For 9 point defects in crystals that contain tin, the table gives the change in volume per atom, density of states near the Fermi level and distance to the site's neighbours as calculated with PBE+D3 in CP2K 2026.2.

```json
[
  {"crystal": "Si3Ge4Sn2C", "crystal structure": "Imm2", "defect": "25% Bi", "change in volume (%)": 8.05, "DOS within 0.4 eV of the Fermi level (states/eV per atom)": 0.18, "mean distance to neighbours (Å)": 2.71},
  {"crystal": "Cu5Sn2Te7", "crystal structure": "C2", "defect": "20% In", "change in volume (%)": 7.66, "DOS within 0.4 eV of the Fermi level (states/eV per atom)": 0.34, "mean distance to neighbours (Å)": 2.85},
  {"crystal": "Sn2TeSeS2", "crystal structure": "P3m1", "defect": "Bi-doped, −0.75% biaxial strain in the (0001) plane, cell of 24 atoms", "change in volume (%)": 3.56, "DOS within 0.4 eV of the Fermi level (states/eV per atom)": 0.30, "mean distance to neighbours (Å)": 3.01},
  {"crystal": "Sn4Te3Se2S3", "crystal structure": "Pm", "defect": "Br-doped, cell of 24 atoms", "change in volume (%)": 1.62, "DOS within 0.4 eV of the Fermi level (states/eV per atom)": 0.28, "mean distance to neighbours (Å)": 2.99},
  {"crystal": "AuSn4", "crystal structure": "Ccce", "defect": "25% Ag", "change in volume (%)": 0.35, "DOS within 0.4 eV of the Fermi level (states/eV per atom)": 0.42, "mean distance to neighbours (Å)": 2.94},
  {"crystal": "Sn2TeSe2S", "crystal structure": "P3m1", "defect": "Sb-doped, −1% biaxial strain in the (0001) plane, cell of 24 atoms", "change in volume (%)": 0.12, "DOS within 0.4 eV of the Fermi level (states/eV per atom)": 0.29, "mean distance to neighbours (Å)": 3.01},
  {"crystal": "Ge2SnPb", "crystal structure": "Pmm2", "defect": "25% In", "change in volume (%)": -1.03, "DOS within 0.4 eV of the Fermi level (states/eV per atom)": 0.24, "mean distance to neighbours (Å)": 2.80},
  {"crystal": "CdSn5O6", "crystal structure": "Pmm2", "defect": "Bi-doped, cell of 24 atoms", "change in volume (%)": -1.06, "DOS within 0.4 eV of the Fermi level (states/eV per atom)": 0.13, "mean distance to neighbours (Å)": 2.28},
  {"crystal": "SnO", "crystal structure": "P4/nmm", "defect": "25% N, +1.6% biaxial strain in the (001) plane", "change in volume (%)": -1.96, "DOS within 0.4 eV of the Fermi level (states/eV per atom)": 0.22, "mean distance to neighbours (Å)": 2.20}
]
```

Where the density of states near the Fermi level is higher, the distance to the site's neighbours is usually larger too. AuSn4 with 25% Ag goes against this: its density of states near the Fermi level is higher than that of Sb-doped Sn2TeSe2S (0.42 states/eV per atom against 0.29 states/eV per atom), yet its distance to the site's neighbours is smaller (2.94 Å against 3.01 Å).